**Calculated surface energy, ionisation energy and band gap for films that contain oxygen**

Below are the surface energy, ionisation energy and band gap of 10 films that contain oxygen. None of these values is measured: each was calculated with PBE, using GPAW 26.7.0.

| crystal | crystal structure | film | surface energy (J/m²) | ionisation energy (eV) | band gap (eV) |
|---|---|---|---|---|---|
| Cu3AgO2(0001) | R-3m | 9.2 Å | 0.2 | 5.4 | 0.9 |
| YCrO3(100) | Pnma | 5.6 Å | 1.4 | 3.9 | 0.6 |
| ZrWN2O2(010) | Pc | 5.1 Å | 0.2 | 7.2 | 2.2 |
| SiGeO4(010) | Cmmm | 15.5 Å | 0.9 | 7.7 | 2.0 |
| Mg5CdO6(100) | C2/m | 13.9 Å | 2.1 | 4.4 | 1.1 |
| NaAuO2(100) | C2/m | 8.9 Å | 0.2 | 5.5 | 0.9 |
| ZrHfO4(010) | Pmmn | 7.2 Å | 0.9 | 5.9 | 3.6 |
| SiO2(0001) | P3_121 | 11.0 Å | 2.2 | 8.4 | 3.7 |
| CaTa2O6(100) | P4_2/mnm | 9.8 Å | 0.7 | 7.5 | 3.0 |
| SrCuO2(001) | Cmcm | 4.0 Å | 0.8 | 4.2 | 0.4 |

The largest band gap here is that of SiO2(0001), 3.7 eV, and the smallest is found for SrCuO2(001), 0.4 eV. As the band gap becomes larger, the ionisation energy mostly becomes higher too, with some exceptions. ZrHfO4(010) and SiGeO4(010) go against this tendency. The band gap is larger for ZrHfO4(010) (3.6 eV) than for SiGeO4(010) (2.0 eV), whereas the ionisation energy of ZrHfO4(010), 5.9 eV, is lower than that of SiGeO4(010), 7.7 eV.